The table below lists band gap, ionisation energy and electron affinity for 9 films with (010) faces that contain oxygen. All values were calculated with HSEsol in VASP 6.6.1. I took structures that had already been relaxed with PBE.

| crystal | crystal structure | film | band gap (eV) | ionisation energy (eV) | electron affinity (eV) |
|---|---|---|---|---|---|
| SiO2(010) | Pna2_1 | 14.2 Å | 5.4 | 9.355 | 4.00 |
| MgHf2O5(010) | Cmcm | 10.3 Å | 5.1 | 8.355 | 3.30 |
| HfTiO4(010) | P2_1/m | 7.3 Å | 5.0 | 8.531 | 3.50 |
| TiO2(010) | Pbca | 4.6 Å | 4.9 | 9.258 | 4.37 |
| TiSiO4(010) | Pmn2_1 | 9.0 Å | 4.5 | 8.845 | 4.36 |
| CaTi2O5(010) | Pmmn | 17.6 Å | 4.5 | 7.838 | 3.39 |
| CaV2O6(010) | C2/m | 7.3 Å | 4.4 | 8.423 | 4.01 |
| SiGeO4(010) | Cmmm | 12.4 Å | 3.7 | 9.075 | 5.35 |
| NaCuO2(010) | C2/m | 8.3 Å | 1.4 | 4.860 | 3.42 |

The largest electron affinity belongs to SiGeO4(010), with 5.35 eV. The smallest belongs to MgHf2O5(010), with 3.30 eV. Crystals with a higher ionisation energy mostly have a larger electron affinity as well. It is a tendency, not a strict rule. SiO2(010) is one case that doesn't fit. Its ionisation energy of 9.355 eV is higher than the 8.845 eV of TiSiO4(010). Its electron affinity of 4.00 eV is smaller than the 4.36 eV of TiSiO4(010). Split the table by whether the crystals contain silicon. The 3 that do average 4.57 eV in electron affinity, the others 3.67 eV.